### Table of electron mean free path at 300 K and Young's modulus for crystals that contain carbon

Calculations with PBEsol in the unnamed code gave electron mean free path at 300 K and Young's modulus for 13 crystals that contain carbon, as tabulated below.

| crystal | structure | electron mean free path at 300 K (nm) | Young's modulus (GPa) |
|---|---|---|---|
| Hf2PC | P-3m1 | 2.25 | 212 |
| HfMo2SiC4 | P3m1 | 2.66 | 142 |
| VWC2 | P-3m1 | 3.08 | 549 |
| VW3CN3 | P3m1 | 3.30 | 547 |
| HfV2C3 | P-3m1 | 3.52 | 507 |
| W2C | Pnnm | 4.34 | 467 |
| ZrV2C | Cmcm | 4.49 | 289 |
| Ti2VC3 | P-3m1 | 5.21 | 507 |
| NbWC | Pmn2_1 | 6.20 | 411 |
| NbW2CN2 | P3m1 | 6.27 | 556 |
| Nb2W2CN | P4mm | 6.78 | 445 |
| Zr3CN2 | Immm | 7.82 | 421 |
| TaAlC2 | R-3m | 9.70 | 376 |

Values of Young's modulus range from 142 GPa for HfMo2SiC4 to 556 GPa for NbW2CN2. Across these crystals, Young's modulus and electron mean free path at 300 K vary without a clear connection. A similar Young's modulus does not mean a similar electron mean free path at 300 K: VWC2 and NbW2CN2 have 549 GPa and 556 GPa, but 3.08 nm and 6.27 nm. Averaged over the 3 crystals that contain hafnium, Young's modulus is 287 GPa. Over the other crystals it is 457 GPa.